Calculated values of density of states near the Fermi level and maximum zone-centre phonon frequency without LO shift for 15 crystals of space group C2/m follow. Method: PBEsol. Program: VASP 6.6.1. The column of mean atomic mass comes from the chemical formula alone.

```
crystal    DOS within 0.2 eV of the Fermi level (states/eV per atom)  mean atomic mass (u)  max. phonon at Γ, no LO shift (cm⁻¹)
Pd2Pt3                                                           1.8                 159.6                                   207
CoIr                                                             1.3                 125.6                                   253
Zn2Ni3Sn2                                                        0.5                  77.8                                   255
Ti2W5                                                            0.8                 145.0                                   291
CoNi3                                                            1.2                  58.8                                   306
Al5Cu                                                            0.4                  33.1                                   351
TiNbAl6                                                          0.3                  37.8                                   354
Al3Cu                                                            0.3                  36.1                                   359
TiAl6Ni                                                          0.4                  33.6                                   373
Al5Ni                                                            0.4                  32.3                                   396
NbWSi4                                                           0.3                  64.8                                   398
W2MoSi6                                                          0.1                  70.2                                   444
Zr5C2N3                                                          0.3                  52.2                                   587
Zr4CN3                                                           0.3                  52.4                                   598
Hf4CN3                                                           0.3                  96.0                                   638
```

Pd2Pt3 sits at the bottom in maximum zone-centre phonon frequency without LO shift with 207 cm⁻¹. Hf4CN3 sits at the top with 638 cm⁻¹. In most cases, the maximum zone-centre phonon frequency without LO shift is lower where the density of states near the Fermi level is higher. Al5Ni has a higher density of states near the Fermi level than TiNbAl6 (0.4 states/eV per atom against 0.3 states/eV per atom). Its maximum zone-centre phonon frequency without LO shift is nevertheless higher: 396 cm⁻¹ against 354 cm⁻¹. Hf4CN3 and W2MoSi6 also go against the tendency. The density of states near the Fermi level of Hf4CN3 is higher (0.3 states/eV per atom vs. 0.1 states/eV per atom), but its maximum zone-centre phonon frequency without LO shift (638 cm⁻¹) is higher than that of W2MoSi6 (444 cm⁻¹). The 3 crystals that contain carbon have a mean maximum zone-centre phonon frequency without LO shift of 608 cm⁻¹, the others one of 332 cm⁻¹.